# Calculated ionisation energy, electron affinity and minimum direct gap of sheets that contain selenium

The table lists the ionisation energy, electron affinity and minimum direct gap of 13 sheets that contain selenium, calculated with r2SCAN in GPAW. The geometries were not optimised in these runs but taken from relaxations performed with PBE+D3(BJ).

\begin{tabular}{lrrrr}
\hline
crystal & form & ionisation energy (eV) & electron affinity (eV) & minimum direct gap (eV) \\
\hline
Hf3Te2SeS3 & single layer & 5.147 & 4.754 & 1.18 \\
WSe2 & single layer & 5.275 & 3.484 & 1.79 \\
MoSe2 & turned 180°, Se over a hollow & 5.277 & 3.976 & 1.61 \\
Bi2Te2Se & turned 180°, Te over Te & 5.366 & 4.390 & 1.12 \\
GaSe & parallel, Se over Ga & 5.747 & 3.752 & 2.02 \\
ZrSe2 & 4 layers & 5.835 & 5.311 & 1.33 \\
Al2SeS & 3 layers & 5.918 & 4.112 & 2.84 \\
GeSnSe4 & 2 layers & 6.021 & 5.658 & 0.52 \\
HfSnSe4 & single layer & 6.095 & 5.194 & 1.39 \\
Bi2Se3 & single layer & 6.185 & 4.934 & 1.54 \\
SnSe2 & parallel, Se over a deeper Se & 6.263 & 5.320 & 1.22 \\
PtSnSe2S2 & single layer & 6.268 & 4.826 & 1.74 \\
TiSeS & single layer & 6.488 & 5.724 & 1.17 \\
\hline
\end{tabular}

Ionisation energy and electron affinity broadly go together in this set, with a higher ionisation energy usually matched by a larger electron affinity. The tendency does not hold for GaSe and Hf3Te2SeS3. Although GaSe has a higher ionisation energy (5.747 eV, against 5.147 eV for Hf3Te2SeS3), its electron affinity of 3.752 eV is smaller than the 4.754 eV of Hf3Te2SeS3. Of the crystals listed, 4 contain tin. Their mean ionisation energy is 6.162 eV, while that of the others is 5.693 eV.